This table gives the densities of states near the Fermi level of 11 crystals of space group P4/mmm, as obtained from HSE06 calculations carried out in the unnamed code. Before these calculations, the structures were relaxed with a different method, r2SCAN. No calculation is needed for the mean atomic mass, which follows from the formula.

| crystal | mean atomic mass (u) | DOS within 0.2 eV of the Fermi level (states/eV per atom) |
|---|---|---|
| Ti4Al5Ag | 43 | 0.481 |
| NiCu2Pt | 95 | 0.468 |
| Ti3Rh2Mo | 74 | 0.464 |
| TiAlAg2 | 73 | 0.425 |
| TaMo2 | 124 | 0.377 |
| TaAlCu2 | 84 | 0.364 |
| AlCu2Mo3 | 74 | 0.364 |
| Sc2AlGa | 47 | 0.320 |
| InNi2Cu | 74 | 0.229 |
| Ti4AlRu5 | 72 | 0.180 |
| AlNi5As | 56 | 0.107 |

The density of states near the Fermi level is highest for Ti4Al5Ag (0.481 states/eV per atom) and lowest for AlNi5As (0.107 states/eV per atom). We find no clear connection between the mean atomic mass and the density of states near the Fermi level for these crystals. Although the mean atomic mass of TiAlAg2 (73 u) is close to that of Ti4AlRu5 (72 u), the two differ clearly in density of states near the Fermi level, with 0.425 states/eV per atom and 0.180 states/eV per atom.